### Calculated net spin moment per atom, work function and density of states near the Fermi level of films that contain nickel

I ran r2SCAN calculations in VASP 6.6.1 for 8 films that contain nickel, and the table gives the resulting net spin moment per atom, work function and density of states near the Fermi level. Before these calculations, the structures were relaxed with a different method, PBEsol.

| crystal | crystal structure | film | net moment per atom (μB) | work function (eV) | DOS within 0.2 eV of the Fermi level (states/eV per atom) |
|---|---|---|---|---|---|
| FeNi2Pt(110) | Pmmm | 6.3 Å | 1.241 | 5.094 | 0.79 |
| FeNi2(001) | P2/m | 12.1 Å | 1.462 | 5.061 | 0.83 |
| NiPt(11-20) | WC type | 9.4 Å | 0.614 | 4.796 | 0.88 |
| Fe2Co2NiPt(010) | Amm2 | 3.6 Å | 1.902 | 4.632 | 0.81 |
| CoNi(110) | P4/mmm | 6.9 Å | 1.316 | 4.614 | 0.92 |
| MnFe3NiPt(110) | P4mm | 3.6 Å | 2.429 | 4.610 | 0.83 |
| Fe5Ni2(100) | C2/m | 8.2 Å | 2.200 | 4.544 | 0.82 |
| MnFeNi2(001) | – | 8 Å, Mn at the surface | 2.039 | 3.890 | 0.62 |

At the upper end of the net spin moment per atom values is MnFe3NiPt(110) with 2.429 μB. At the lower end is NiPt(11-20) with 0.614 μB. As a rule, though not without exceptions, a larger work function goes together with a smaller net spin moment per atom in this table. One departure from the trend: MnFe3NiPt(110) has a larger work function than MnFeNi2(001) (4.610 eV versus 3.890 eV), while its net spin moment per atom is larger (2.429 μB versus 2.039 μB). CoNi(110) and MnFe3NiPt(110) are practically equal in work function (4.614 eV, 4.610 eV) yet differ clearly in net spin moment per atom (1.316 μB, 2.429 μB).